Calculated distance to the site's neighbours, substitution energy and change in volume per atom of point defects in crystals that contain cadmium

Using VASP with PBEsol, I calculated the distance to the site's neighbours, substitution energy and change in volume per atom of 6 point defects in crystals that contain cadmium, and these are the values.

```
crystal,crystal structure,defect,mean distance to neighbours (Å),substitution energy (eV),change in volume (%)
ZnCdO2,P3m1,"Ga-doped, −0.75% biaxial strain in the (0001) plane, cell of 36 atoms",1.8962,-1.18,0.3
Cd2HgTe2S,P3m1,"Br-doped, cell of 24 atoms",2.9434,-0.12,0.8
Cd3Hg3Se5S,P3m1,"Te-doped, cell of 36 atoms",2.7812,0.46,1.1
Cd2HgTe3,Pm,"In-doped, cell of 24 atoms",2.8597,0.64,1.5
CdZnS2,P3m1,"Te-doped, cell of 36 atoms",2.6413,0.72,2.1
ZnCd5Se6,R3,"Bi-doped, cell of 24 atoms",2.9011,1.88,2.2
```

Every crystal takes the same place in the order by substitution energy as in the order by change in volume per atom. Of all entries, Bi-doped ZnCd5Se6 shows the largest change in volume per atom, at 2.2 %, while the smallest change in volume per atom belongs to Ga-doped ZnCdO2, at 0.3 %.

Defect energies here are for neutral defects, with atoms exchanged with the pure elements.